## Computed density of states near the Fermi level and volume per atom for crystals of space group P-6m2

Below are calculated values for 8 crystals of space group P-6m2. The table gives the density of states near the Fermi level and volume per atom, computed with LDA in SIESTA.

| crystal | DOS within 0.2 eV of the Fermi level (states/eV per atom) | volume per atom (Å³) |
|---|---|---|
| ZrMoTe4 | 0.36 | 26.355 |
| NbWS4 | 0.42 | 17.539 |
| TaAsBr | 0.52 | 19.855 |
| ReMoS4 | 0.53 | 16.470 |
| ScGa3C3 | 0.54 | 13.493 |
| NbSbP2Br2 | 0.54 | 20.855 |
| InNi6Sn | 1.02 | 12.179 |
| Fe2SeS | 1.10 | 12.716 |

The density of states near the Fermi level and the volume per atom tend to move in opposite directions. A higher density of states near the Fermi level usually comes with a smaller volume per atom. NbSbP2Br2 and NbWS4 break the tendency. With 0.54 states/eV per atom, NbSbP2Br2 has a higher density of states near the Fermi level than NbWS4, which has 0.42 states/eV per atom. Yet the volume per atom of NbSbP2Br2, 20.855 Å³, is larger than that of NbWS4, 17.539 Å³.